Electron affinity and band gap in films that contain aluminium

For 13 films that contain aluminium I give here the electron affinity and band gap. The values come from my own calculations with PBE, run in GPAW 26.7.0.

```
crystal              crystal structure                     film  electron affinity (eV)  band gap (eV)
AlSb(10-10)                   wurtzite                   15.2 Å                   3.834           0.99
Al3Ga2As5(100)                    Imm2                    6.1 Å                   4.884           0.35
AlAgSe2(110)                     I-42d                    4.3 Å                   3.553           2.59
Al3GaAs3P(010)                      Cm                   10.0 Å                   4.318           0.88
Al2GaAs2P(010)                      Cm                    6.0 Å                   4.861           0.40
AlIn2AsP2(010)                    Imm2                   12.4 Å                   3.970           1.21
AlCuO2(11-20)                 P6_3/mmc                    4.3 Å                   3.366           1.31
AlGaBiAs(11-20)                    R3m                    8.6 Å                   3.930           0.63
AlAs(110)                            –  10 Å, As at the surface                   4.511           0.82
InAlN2(11-20)                     P3m1                    8.3 Å                   4.333           0.93
Al8BiSbAs4P2(11-20)                  –   8 Å, Bi at the surface                   4.093           0.92
AlGaIn2Sb4(010)                     Cm                   11.4 Å                   4.032           0.59
AlCuTe2(110)                     I-42d                   10.8 Å                   4.074           0.96
```

I see a general tendency for the band gap to be smaller in crystals whose electron affinity is larger. Compare InAlN2(11-20) and AlGaBiAs(11-20). Although the electron affinity of InAlN2(11-20) (4.333 eV) is larger than that of AlGaBiAs(11-20) (3.930 eV), the band gap of InAlN2(11-20) (0.93 eV) is larger than that of AlGaBiAs(11-20) (0.63 eV). I find the largest electron affinity for Al3Ga2As5(100) and the smallest for AlCuO2(11-20), at 4.884 eV and 3.366 eV respectively.